This memo reports the elastic constant C12 and mean nearest-neighbour distance of 12 crystals of two elements. All values were calculated with PBE+D3(BJ) using GPAW.

```
crystal    structure  C12 (GPa)  mean nearest-neighbour distance (Å)
LaPb3     Cu3Au type       42.2                                 3.46
HgTe     zinc blende       35.6                                 2.83
InTe             R3m       17.2                                 2.81
SnSe2      CdI2 type       28.5                                 2.73
VBr2       CdI2 type       20.2                                 2.62
CuI2          P4/mmm       35.1                                 2.60
HgSe          P3_221       16.0                                 2.57
WS2        CdI2 type        8.9                                 2.42
CuBr2         P4/mmm       38.9                                 2.41
MnCl2       P4_2/nmc       10.3                                 2.37
WO2         P6_3/mmc      176.2                                 2.05
CuH         wurtzite      105.5                                 1.71
```

Comparing mean nearest-neighbour distance with elastic constant C12 across the table does not reveal a consistent trend. The elastic constant C12 ranges from 8.9 GPa for WS2 to 176.2 GPa for WO2.